The maximum atomic spin moment, density of states near the Fermi level and degree of spin polarisation near the Fermi level of crystals of four elements

Using CP2K, the maximum atomic spin moment, density of states near the Fermi level and degree of spin polarisation near the Fermi level of 8 crystals of four elements were calculated with LDA. The results are set out in the table below. The crystal structures had been relaxed beforehand with another method, r2SCAN. The mean atomic mass follows from the formula of each crystal and is not among the calculated results.

| crystal | structure | max. spin moment of an atom (μB) | DOS within 0.2 eV of the Fermi level (states/eV per atom) | degree of spin polarisation (%) | mean atomic mass (u) |
|---|---|---|---|---|---|
| Sc2TiInO6 | R3 | 0.799 | 0.5 | 81.73 | 34.9 |
| LaSc2TiO6 | R3 | 0.850 | 0.5 | 98.65 | 37.3 |
| RbV2SbO6 | I-42m | 0.274 | 0.4 | 0.54 | 40.5 |
| GaInCuO4 | R3m | 0.596 | 0.3 | 95.37 | 44.6 |
| ZnCuSn2O6 | R3 | 0.600 | 0.4 | 99.50 | 46.2 |
| RbV2BiO6 | I-42m | 0.324 | 0.4 | 0.82 | 49.2 |
| La2NiSnO6 | P4/mmm | 0.474 | 0.1 | 0.94 | 55.1 |
| LaFe2BiO6 | R3 | 3.665 | 0.6 | 49.41 | 55.6 |

- Of all the crystals listed, LaFe2BiO6 has the largest maximum atomic spin moment (3.665 μB) and RbV2SbO6 the smallest (0.274 μB).
- Crystals with a larger maximum atomic spin moment mostly have a higher density of states near the Fermi level as well.
- An exception is GaInCuO4: its maximum atomic spin moment is larger than that of RbV2SbO6 (0.596 μB against 0.274 μB), yet its density of states near the Fermi level is lower (0.3 states/eV per atom against 0.4 states/eV per atom).
- Averaged over the 3 crystals that contain lanthanum, the maximum atomic spin moment is 1.663 μB. Over the remaining crystals it is 0.519 μB.